For 19 crystals of space group Cm that contain tellurium, the density and band gap were calculated with r2SCAN, using the unnamed plane-wave code. The results are collected in the following table.

| crystal | density (g/cm³) | band gap (eV) |
|---|---|---|
| Zn2CdTe2O | 6.10 | 0.00 |
| CdCu2SiTe3Se | 5.71 | 0.66 |
| MgZn2Te2Se | 4.83 | 1.47 |
| MnCdTeSe | 5.16 | 0.91 |
| Hf4TeSe2S5 | 6.40 | 0.32 |
| AlGa3GeSb2Te | 5.07 | 0.59 |
| Y5ScAs3Te3 | 5.76 | 0.00 |
| ZnHg3Te2SeS | 7.25 | 0.00 |
| CdCu2PbTeS3 | 5.77 | 0.00 |
| ZnCdTeSe | 5.57 | 0.65 |
| Cu2GeTe3 | 5.97 | 0.00 |
| Zn2CdTe2S | 5.40 | 1.19 |
| Zn2SnTe2Se | 5.36 | 0.36 |
| ZnBe2CdTe4 | 5.45 | 2.23 |
| Zn3Cd2Te3Se2 | 5.59 | 1.20 |
| Cd3HgTeS3 | 5.70 | 0.49 |
| Zn2CdTe2Se | 5.61 | 1.23 |
| Mg3Cd2Te3Se2 | 4.44 | 1.89 |
| Al2GaCd3Sb3Te3 | 5.24 | 1.04 |

The series Zn2CdTe2O 0.00 eV, Zn2CdTe2S 1.19 eV, Zn2CdTe2Se 1.23 eV showed a steady rise of the band gap as one element was replaced by the next one down its group. The band gap and the density largely ran against each other: a larger band gap usually came with a lower density. One exception was Zn2CdTe2Se: its band gap was larger than that of AlGa3GeSb2Te (1.23 eV against 0.59 eV), yet its density, 5.61 g/cm³, was higher than the 5.07 g/cm³ of AlGa3GeSb2Te. The tendency was likewise broken by CdCu2SiTe3Se when set beside Zn2SnTe2Se. Its band gap was larger, 0.66 eV as opposed to 0.36 eV for Zn2SnTe2Se, while its density was higher, 5.71 g/cm³ as opposed to 5.36 g/cm³.